**Computed band gaps of crystals of space group P-4m2 that contain phosphorus**

The table below lists the band gaps of 10 crystals of space group P-4m2 that contain phosphorus, calculated with PBE in FLEUR MaX-R8.1. Keep in mind that the mean atomic mass is given by the formula. It is not an output of the calculations.

```
crystal	mean atomic mass (u)	band gap (eV)
AlBP2	24.9	0.720
GaBP2	35.6	0.322
GaAlP2	39.7	1.632
Li2ZnCdP2	42.3	0.944
Zn2PCl	49.3	0.209
AlSbP2	52.7	0.000
GaSbP2	63.4	0.000
In2PN	68.7	0.000
Sb2AsP	87.4	0.000
In2SbP	95.6	0.000
```

If you compare the mean atomic mass and the band gap column, you will see that a higher mean atomic mass mostly goes with a smaller band gap. GaAlP2 and AlBP2 go against this tendency. The mean atomic mass is 39.7 u for GaAlP2 and 24.9 u for AlBP2, so it is higher for GaAlP2, but the band gap of GaAlP2 is larger: 1.632 eV compared with 0.720 eV. Comparing Li2ZnCdP2 with GaBP2 gives another case of this kind. Of the two, Li2ZnCdP2 has the higher mean atomic mass (42.3 u, compared with 35.6 u), yet its band gap (0.944 eV) is larger than that of GaBP2 (0.322 eV). Among the crystals in the table, 4 contain antimony. Their mean band gap is 0.000 eV, compared with 0.638 eV for all others.